This table collects calculated maximum zone-centre phonon frequency without LO shift, minimum optical phonon frequency and volume per atom for 8 crystals that contain magnesium, obtained with r2SCAN+D3(BJ) in the unnamed code. The mean atomic mass column is derived from the formula, not from the calculations.

| crystal | structure | max. phonon at Γ, no LO shift (cm⁻¹) | mean atomic mass (u) | min. optical phonon at Γ (cm⁻¹) | volume per atom (Å³) |
|---|---|---|---|---|---|
| MgHfO3 | R-3 | 681.6 | 50.2 | 132.8 | 11.4 |
| MgZnO2 | Pmc2_1 | 566.5 | 30.4 | 98.4 | 11.7 |
| MgZn3S4 | P3m1 | 402.8 | 43.6 | 52.8 | 20.0 |
| Mg3P2 | Pn-3m | 398.3 | 27.0 | 24.7 | 21.1 |
| MgGeP2 | I-42d | 396.9 | 39.7 | 112.6 | 21.7 |
| MgS | P6_3mc | 426.0 | 28.2 | 46.7 | 22.3 |
| Mg4CdSe4S | Imm2 | 355.4 | 55.8 | 44.4 | 25.6 |
| Mg4Hg2Te3Se3 | P3m1 | 311.1 | 93.2 | 16.6 | 30.1 |

Most crystals with a higher maximum zone-centre phonon frequency without LO shift show a smaller volume per atom. Compared with Mg3P2, MgS goes against the tendency. Its maximum zone-centre phonon frequency without LO shift is higher (426.0 cm⁻¹ against 398.3 cm⁻¹), but its volume per atom is larger (22.3 Å³ against 21.1 Å³). Among these crystals, the volume per atom is largest for Mg4Hg2Te3Se3 (30.1 Å³) and smallest for MgHfO3 (11.4 Å³).